## Computed density, lattice parameter a and minimum direct gap for crystals of space group P3m1 that contain tellurium

Calculations with LDA, carried out in CP2K, provide the density, lattice parameter a and minimum direct gap of the 15 crystals of space group P3m1 that contain tellurium listed in the table below. It should be kept in mind that the mean atomic mass follows from the formula and is therefore not an outcome of the calculations.

| crystal | density (g/cm³) | mean atomic mass (u) | a (Å) | minimum direct gap (eV) |
|---|---|---|---|---|
| Mg2TeS | 3.16 | 52.1 | 4.264 | 1.250 |
| Mg3TeSe2 | 3.52 | 59.7 | 4.302 | 1.372 |
| Mg3Te2Se | 3.69 | 67.8 | 4.420 | 1.608 |
| ScAlTe3 | 5.05 | 90.9 | 4.072 | 0.619 |
| Zn2TeS | 5.27 | 72.6 | 4.004 | 0.168 |
| Ga6In2TeSe7 | 5.40 | 83.0 | 3.827 | 0.355 |
| Zn4TeSe3 | 5.61 | 78.3 | 4.023 | 0.451 |
| MgCdHgTe3 | 5.94 | 120.0 | 4.564 | 0.382 |
| Mg3Hg3Te5Se | 5.95 | 116.0 | 4.514 | 0.315 |
| Mo2TeS3 | 6.17 | 69.3 | 3.222 | 1.023 |
| Y2GeSb2Te7 | 6.29 | 115.6 | 4.230 | 0.547 |
| YCuTe2 | 6.38 | 101.9 | 4.263 | 1.249 |
| ScGeSb3Te7 | 6.40 | 114.7 | 4.199 | 0.277 |
| GeBi2Sb2Te7 | 7.26 | 135.6 | 4.294 | 0.167 |
| Bi5AsTe3Se3 | 8.21 | 145.0 | 4.223 | 0.388 |

Within this table, the lattice parameter a and the mean atomic mass show no clear relation to each other.

As LDA typically yields slightly smaller volumes than are measured, the calculated densities are usually slightly higher than measured ones. It should be borne in mind that these calculations cannot show whether every crystal considered here can be made. Some are known only as hypothetical structures.